The maximum gap near the Fermi level and maximum atomic spin moment in this table belong to 8 scandium vacancies and result from calculations with PBEsol in the unnamed plane-wave code.

<table>
<tr><th>crystal</th><th>crystal structure</th><th>defect</th><th>max. gap near the Fermi level (eV)</th><th>max. spin moment of an atom (μB)</th></tr>
<tr><td>Sc2AlGaO6</td><td>Cm</td><td>Sc vacancy (6-fold site), cell of 29 atoms</td><td>3.280</td><td>0.441</td></tr>
<tr><td>Sc2TiSiO7</td><td>Cm</td><td>Sc vacancy, cell of 32 atoms</td><td>3.195</td><td>0.412</td></tr>
<tr><td>Sc2GaInO6</td><td>R3</td><td>Sc vacancy (site 2 of 2), cell of 39 atoms</td><td>2.826</td><td>0.441</td></tr>
<tr><td>Sc2Zn2GaInO8</td><td>Cm</td><td>Sc vacancy (site 2 of 2), cell of 27 atoms</td><td>1.736</td><td>0.316</td></tr>
<tr><td>Sc3AlIn2N6</td><td>P31m</td><td>Sc vacancy, cell of 35 atoms</td><td>0.996</td><td>0.482</td></tr>
<tr><td>Sc5GaN6</td><td>P-3m1</td><td>Sc vacancy (site 3 of 3), cell of 47 atoms</td><td>0.571</td><td>0.101</td></tr>
<tr><td>YSc3AlN5</td><td>Cm</td><td>Sc vacancy (site 1 of 3), cell of 49 atoms</td><td>0.472</td><td>0.188</td></tr>
<tr><td>ScFeO3</td><td>R32</td><td>Sc vacancy, cell of 39 atoms</td><td>0.450</td><td>3.477</td></tr>
</table>

Of all entries, the Sc vacancy in Sc2AlGaO6 shows the largest maximum gap near the Fermi level (3.280 eV) and the Sc vacancy in ScFeO3 the smallest (0.450 eV). If you sort by maximum atomic spin moment, the maximum gaps near the Fermi level come out with no clear pattern. Averaged over the 5 crystals that contain oxygen, the maximum gap near the Fermi level comes to 2.297 eV. The other crystals give a mean of 0.680 eV.